The following table holds 7 films that contain oxygen together with their ionisation energy and surface energy, all calculated by me with HSE06 in the unnamed plane-wave code.

```
crystal	crystal structure	film	ionisation energy (eV)	surface energy (J/m²)
GaHO2(010)	Pnma	4.5 Å	9.6	1.07
RbReO4(001)	I4_1/a	6.5 Å	8.6	0.13
SnO2(101)	rutile	10.7 Å	8.3	1.62
ThZrTiO6(010)	Cm	3.9 Å	7.7	0.84
Li3AlGa2O6(010)	Cm	13.8 Å	6.9	0.76
Mg2ZnCdO4(11-20)	P3m1	6.7 Å	6.4	1.03
SrSnO3(001)	Pnma	5.7 Å	6.0	1.07
```

In this table SnO2(101) has the highest surface energy, 1.62 J/m², and RbReO4(001) the lowest, 0.13 J/m². Knowing the surface energy of a crystal in this table tells me little about its ionisation energy.